### Point defects in crystals that contain selenium: maximum shift of a host atom, outward shift of the neighbours and defect formation energy

The table lists 20 point defects in crystals that contain selenium. For each, it gives the maximum shift of a host atom, outward shift of the neighbours and defect formation energy. All values were calculated with PET-OMat-S+D3(BJ) in UPET 0.3.1.

| crystal | crystal structure | defect | max. shift of a host atom (Å) | mean outward shift of neighbours (Å) | defect formation energy (eV) |
|---|---|---|---|---|---|
| WSeS | P-6m2 | S-on-Se antisite (site 1 of 2), cell of 36 atoms | 0.03 | -0.03 | -0.6 |
| Sn4Se7S | Pm | S-on-Se antisite (site 2 of 7), cell of 24 atoms | 0.02 | -0.02 | -0.2 |
| Ga3InTeSe3 | P3m1 | Ga-on-In antisite, −0.75% biaxial strain in the (0001) plane, cell of 32 atoms | 0.18 | -0.14 | -0.2 |
| Bi3SbTe4SeS | – | Sb-on-Bi antisite (next to 1 Se and 5 Te), sheet, cell of 20 atoms | 0.08 | -0.05 | 0.2 |
| Bi2Se2O | – | Se vacancy (4-fold site), sheet, cell of 19 atoms | 0.63 | 0.01 | 1.1 |
| Sn2SeS3 | – | Sn-on-Se antisite, sheet, cell of 36 atoms | 0.69 | 0.12 | 1.3 |
| GaIn3Se2S2 | R3m | S-on-Ga antisite, +2.4% biaxial strain in the (0001) plane, cell of 32 atoms | 0.51 | 0.14 | 1.4 |
| Bi2Sb4Te7Se2 | Cm | Te vacancy (site 2 of 7), cell of 29 atoms | 0.40 | -0.12 | 1.7 |
| GeAsSe | – | Se-on-Ge antisite (site 1 of 2), sheet, cell of 24 atoms | 0.60 | 0.04 | 1.8 |
| Zn3Cd3Te5Se | P3m1 | Te-on-Zn antisite (next to 1 Se and 3 Te), cell of 36 atoms | 0.49 | 0.30 | 2.3 |
| Cd4TeSeS2 | Pm | Te-on-Cd antisite (next to 1 S, 1 Se and 2 Te), cell of 32 atoms | 0.53 | 0.05 | 2.4 |
| In2SeS | P-3m1 | In vacancy (next to 1 In and 3 Se), cell of 31 atoms | 1.18 | -0.03 | 2.7 |
| WSe2 | P6_3/mmc | Se vacancy, −4.5% biaxial strain in the (0001) plane, cell of 23 atoms | 0.07 | -0.06 | 2.8 |
| MoSeS | P3m1 | Se vacancy (site 4 of 4), cell of 35 atoms | 0.06 | 0.01 | 3.0 |
| Zn6TeSeS4 | P3m1 | Te-on-Zn antisite (site 4 of 6), cell of 36 atoms | 0.40 | 0.33 | 3.4 |
| WMo3Se2S6 | P3m1 | S vacancy (site 5 of 6), cell of 35 atoms | 0.11 | 0.02 | 3.4 |
| MgZnSe2 | P3m1 | Mg vacancy, cell of 35 atoms | 0.28 | -0.25 | 4.5 |
| WMoSe4 | P-6m2 | Se-on-Mo antisite, −1.2% biaxial strain in the (0001) plane, cell of 24 atoms | 0.39 | 0.15 | 4.8 |
| MoSe2 | P6_3/mmc | Mo vacancy, cell of 23 atoms | 0.05 | -0.05 | 4.9 |
| Mo2TeSeS2 | P3m1 | Te-on-Mo antisite (next to 6 S), cell of 24 atoms | 0.16 | 0.15 | 5.2 |

The outward shift of the neighbours and the defect formation energy show no clear relation in this table. The top value of the defect formation energy belongs to the Te-on-Mo antisite in Mo2TeSeS2: 5.2 eV. The bottom value belongs to the S-on-Se antisite in WSeS: -0.6 eV.

Defects are treated as neutral. Any atom added or removed is exchanged with its pure element.